**Calculated net spin moment per atom and volume per atom of crystals of four elements**

This table covers 11 crystals of four elements. The columns give net spin moment per atom and volume per atom, calculated with PBE+U in VASP. Unlike the other values, the mean atomic mass is fixed by the formula.

```
crystal,structure,net moment per atom (μB),mean atomic mass (u),volume per atom (Å³)
CrNi2P2O9,Iba2,0.000,26.8,12.82
K4MgMn3F12,Im-3m,0.250,28.7,14.91
V2Fe7Pb4O17,P1,0.200,53.1,13.37
Rb4V2NiO6,C2/m,0.308,46.0,20.41
K2Co2Sb2O7,C2/m,0.000,42.4,19.08
Li2CrNiO4,Imma,0.500,23.6,8.94
SrLaFeO4,Cmcm,0.000,49.5,13.90
Sr2NiB2O6,P2_1/c,0.182,32.0,12.94
CrCu2AgO4,C2/c,0.125,43.9,12.93
La2Mn2GeO9,C2/m,0.429,43.2,12.59
GdHg3Rh3Ge4,P-6m2,0.652,123.5,18.88
```

Sorting by mean atomic mass gives no clear order in the net spin moment per atom. Compare CrCu2AgO4 and La2Mn2GeO9. The mean atomic mass is 43.9 u and 43.2 u, nearly equal. The net spin moment per atom is 0.125 μB and 0.429 μB, clearly different.